Below are 9 films that contain selenium. Their band gap, electron affinity and ionisation energy were calculated with HSE06. The program was VASP 6.6.1. Before these calculations, all structures were relaxed with r2SCAN.

| crystal | crystal structure | film | band gap (eV) | electron affinity (eV) | ionisation energy (eV) |
|---|---|---|---|---|---|
| LaSeF(11-20) | P6_3/mmc | 4.2 Å | 2.75 | 3.71 | 6.5 |
| SnSe(001) | rock salt | 6.0 Å | 1.47 | 3.10 | 4.6 |
| Ge2TeSe(010) | Cm | 4.0 Å | 1.41 | 3.86 | 5.3 |
| Sn2Pb3Se4S(11-20) | R3m | 8.5 Å | 1.48 | 3.29 | 4.8 |
| PbSe(001) | rock salt | 6.2 Å | 1.95 | 2.90 | 4.8 |
| Cu2SiSe3(010) | Cc | 5.8 Å | 0.46 | 5.43 | 5.9 |
| AgSbSe(010) | Pnma | 6.4 Å | 1.38 | 3.98 | 5.4 |
| Sn3TeSeS(11-20) | P3m1 | 8.5 Å | 1.26 | 3.55 | 4.8 |
| FeAsSe(010) | P2_1/c | 8.7 Å | 0.26 | 4.39 | 4.6 |

No crystal in the table has an electron affinity above that of Cu2SiSe3(010), which is 5.43 eV. No crystal has one below that of PbSe(001), which is 2.90 eV. Compare the electron affinity with the band gap. Where the electron affinity is larger, the band gap tends to be smaller. The tendency does not hold for LaSeF(11-20) and SnSe(001). The electron affinity of LaSeF(11-20) is 3.71 eV, that of SnSe(001) is 3.10 eV. The band gap of LaSeF(11-20) is 2.75 eV, that of SnSe(001) is 1.47 eV, so it is larger for LaSeF(11-20). Ge2TeSe(010) and Sn3TeSeS(11-20) also depart from the tendency: Ge2TeSe(010) has the larger electron affinity (3.86 eV against 3.55 eV), yet its band gap is larger (1.41 eV against 1.26 eV). The mean electron affinity is 3.31 eV for the 3 crystals that contain tin. It is 4.04 eV for the others.